**Computed mean nearest-neighbour distance, density and formation energy for a set of crystals that contain gold**

This section reports the mean nearest-neighbour distance, density and formation energy of 19 crystals that contain gold. The values were calculated with VASP, using optB88-vdW.

| crystal | mean nearest-neighbour distance (Å) | density (g/cm³) | formation energy (eV/atom) |
|---|---|---|---|
| Ca2AuAs (Heusler) | 3.1246 | 6.22 | -1.11 |
| Sr2AuAs (Heusler) | 3.2942 | 6.75 | -1.10 |
| InAuBrCl (Amm2) | 2.5256 | 6.95 | -0.60 |
| Ba2AuAs (Heusler) | 3.4473 | 7.19 | -1.11 |
| Al2CuAu (P3m1) | 2.6108 | 8.24 | -0.09 |
| Ba2AgAuBi2 (P-6m2) | 3.1483 | 8.32 | -0.79 |
| Ba2AgAuBi2 (P-3m1) | 3.1437 | 8.33 | -0.79 |
| BaAuBi (P6_3/mmc) | 3.1429 | 9.10 | -0.86 |
| GaAuPd2Sn (P3m1) | 2.6421 | 10.43 | -0.29 |
| In2Ag9Au (Cmmm) | 2.9209 | 10.49 | -0.03 |
| AuPd2SnSb (P3m1) | 2.7490 | 10.56 | -0.27 |
| InAuPd2Sn (P3m1) | 2.7218 | 10.70 | -0.36 |
| HfAlAu (half-Heusler) | 2.7148 | 10.85 | -0.56 |
| AgAuPd2Sn (P3m1) | 2.7149 | 10.90 | -0.18 |
| LaAu2B2 (I4/mmm) | 2.2924 | 11.29 | -0.13 |
| AuBiO2 (P4mm) | 2.3184 | 11.41 | -0.52 |
| AlAu2 (I4/mmm) | 2.7590 | 13.79 | -0.32 |
| CuAu3 (Cu3Au type) | 2.8623 | 16.38 | -0.03 |
| Au3Pt (P-6m2) | 2.8739 | 18.76 | 0.02 |

The lowest density was calculated for Ca2AuAs, 6.22 g/cm³, whereas Au3Pt reaches the highest density in the set, 18.76 g/cm³. The formation energies roughly follow the densities, with the higher formation energies found mostly among the crystals of higher density. This does not hold for HfAlAu compared with Al2CuAu. With a higher density, 10.85 g/cm³ versus 8.24 g/cm³, HfAlAu nonetheless has a lower formation energy, -0.56 eV/atom versus -0.09 eV/atom. Similarly, the results for AlAu2 and In2Ag9Au do not fit the tendency. With 13.79 g/cm³ and 10.49 g/cm³, respectively, the density is higher for AlAu2, but the formation energy of AlAu2, -0.32 eV/atom, is lower than that of In2Ag9Au, -0.03 eV/atom. In Ca2AuAs 6.22 g/cm³, Sr2AuAs 6.75 g/cm³, Ba2AuAs 7.19 g/cm³, where one element is exchanged for successive members of the same group, the density grows from each compound to the next. Separating the 3 crystals that contain arsenic from the others gives mean densities of 6.72 g/cm³ and 11.03 g/cm³, respectively. A comparison of Al2CuAu and Ba2AgAuBi2 (P-6m2) shows that a similar density (8.24 g/cm³, 8.32 g/cm³) does not imply a similar formation energy (-0.09 eV/atom, -0.79 eV/atom).